Calculated maximum gap near the Fermi level and defect formation energy for point defects in crystals that contain oxygen

The table below lists the maximum gap near the Fermi level and defect formation energy of 17 point defects in crystals that contain oxygen, calculated with PBEsol in Quantum ESPRESSO.

```
crystal    crystal structure                                                                                      defect  max. gap near the Fermi level (eV)  defect formation energy (eV)
AlGa2InO6                 Cm                                   O vacancy (next to 2 Al, 1 Ga and 1 In), cell of 29 atoms                                2.04                         4.417
LiTaO3                   R-3                                                           Ta interstitial, cell of 41 atoms                                2.32                         3.520
MgZnGa4O8              F-43m                                                         Zn-on-Ga antisite, cell of 28 atoms                                2.27                         3.015
ZrO2                  P2_1/c                                                           Li interstitial, cell of 25 atoms                                3.51                         0.775
GaCuO2              P6_3/mmc                                                                Ga vacancy, cell of 31 atoms                                1.12                         6.858
Si3GeO8                 C2/m                                                   O vacancy (site 3 of 3), cell of 35 atoms                                3.90                         5.337
ZrHf2TiO8              I-42m                                                            O interstitial, cell of 25 atoms                                3.08                         1.694
ZrGeO4                  Cmmm                                                         Zr-on-Ge antisite, cell of 24 atoms                                2.09                        -5.186
SnSiO4                  Cmmm  O vacancy (next to 1 Si and 2 Sn), +1% biaxial strain in the (001) plane, cell of 23 atoms                                2.23                         3.618
ScGaO3              P6_3/mmc                                                         Sc-on-Ga antisite, cell of 30 atoms                                2.45                        -4.796
MgZn2O3                 P3m1                                           Zn-on-Mg antisite (site 1 of 2), cell of 36 atoms                                1.13                         2.360
Mg4ZnCdO6                 Cm                                         O vacancy (next to 1 Cd and 3 Mg), cell of 35 atoms                                1.81                         4.409
MgIr2O4               spinel                                                         Mg-on-Ir antisite, cell of 28 atoms                                0.81                        -6.395
BaCaGa4O8               Imm2                                                                Ga vacancy, cell of 27 atoms                                2.74                         9.655
Sc2SO2              P6_3/mmc                                                            S interstitial, cell of 31 atoms                                0.79                         3.920
ZrHfO4                    Pc                                                         Hf-on-Zr antisite, cell of 24 atoms                                4.06                        -0.347
LiTa2AgO6                 R3                                                                Ag vacancy, cell of 39 atoms                                2.37                         0.366
```

The maximum gap near the Fermi level was largest for the Hf-on-Zr antisite in ZrHfO4 (4.06 eV) and smallest for the S interstitial in Sc2SO2 (0.79 eV). The data showed no consistent trend between the maximum gap near the Fermi level and the defect formation energy. Of the entries, 4 contain zirconium. Their mean maximum gap near the Fermi level was 3.18 eV, against 2.00 eV for the others. All defects were neutral, and their energies referred to atoms exchanged with the pure elements.